# Overview of mean nearest-neighbour distance and density in crystals of three elements

The table lists the mean nearest-neighbour distance and density of 17 crystals of three elements, calculated with r2SCAN in VASP 6.6.1. The mean atomic mass is not a calculated result but follows from the formula.

| crystal | structure | mean nearest-neighbour distance (Å) | density (g/cm³) | mean atomic mass (u) |
|---|---|---|---|---|
| MgAlSi4 | P2/m | 2.497 | 2.48 | 27.3 |
| Sc2Ti2O7 | C2/m | 1.876 | 3.41 | 27.1 |
| Al5InN6 | R3 | 1.908 | 4.14 | 27.8 |
| Sc3InN4 | P-43m | 2.118 | 4.29 | 38.2 |
| CrWO6 | P4cc | 1.730 | 5.47 | 41.5 |
| Zn4HgTe5 | I-4 | 2.666 | 6.13 | 110.0 |
| Pb2SbCl | P3m1 | 3.030 | 6.45 | 142.9 |
| Nb2AsP | P1 | 2.553 | 7.23 | 72.9 |
| HfSiC2 | R3m | 1.965 | 7.31 | 57.6 |
| Ga5InN6 | P4/mmm | 2.075 | 7.53 | 45.6 |
| CdSnO3 | Pnma | 2.106 | 7.59 | 55.8 |
| Tl3Se3N | R3m | 2.462 | 7.70 | 123.4 |
| Pb3TeSe2 | Immm | 3.099 | 8.02 | 151.2 |
| Nb6SnPb | Pm-3 | 2.702 | 9.71 | 110.4 |
| Ti3Ta5C4 | P3m1 | 2.293 | 11.33 | 91.4 |
| TaWMo4 | Cmmm | 2.725 | 12.88 | 124.8 |
| In2Ag3Au3 | P-6m2 | 2.933 | 12.90 | 143.0 |

The largest mean nearest-neighbour distance in the table belongs to Pb3TeSe2 (3.099 Å), the smallest to CrWO6 (1.730 Å). Most crystals with a larger mean nearest-neighbour distance also show a higher mean atomic mass, although the pattern is not strict. Against this tendency, MgAlSi4 combines a larger mean nearest-neighbour distance than HfSiC2 (2.497 Å against 1.965 Å) with a mean atomic mass that is lower (27.3 u against 57.6 u). The mean atomic mass of MgAlSi4 is 27.3 u and that of Tl3Se3N is 123.4 u, although their mean nearest-neighbour distance is nearly the same: 2.497 Å against 2.462 Å.